Computed Poisson's ratio, birefringence, Young's modulus and volume per atom for crystals that contain mercury

Each row of the table is one of 6 crystals that contain mercury, and the columns give the Poisson's ratio, birefringence, Young's modulus and volume per atom. These values were obtained by calculation with PBEsol in Quantum ESPRESSO 7.5.

```
crystal            Poisson's ratio  birefringence, extraordinary less ordinary index  Young's modulus (GPa)  volume per atom (Å³)
Mg3HgSe4 (P-43m)            0.3630                                            0.0000                     40                 26.78
SrHgO2 (R-3m)               0.3874                                            0.2883                     42                 19.89
K2HgO2 (I4/mmm)             0.2925                                            0.2235                     41                 20.84
BaHgO2 (R-3m)               0.3950                                            0.2830                     33                 23.53
Cs2HgS (Heusler)            0.2980                                            0.0000                     22                 35.13
Cs2HgSe (Heusler)           0.2841                                            0.0000                     21                 37.49
```

Group the crystals by whether they contain oxygen. The 3 that do have a mean birefringence of 0.2649, the others one of 0.0000. There is a tendency here, though not a strict law. A larger volume per atom generally goes with a lower birefringence. BaHgO2 and K2HgO2 run against this tendency. BaHgO2 has the larger volume per atom of the two (23.53 Å³ and 20.84 Å³), while its birefringence is higher (0.2830 and 0.2235).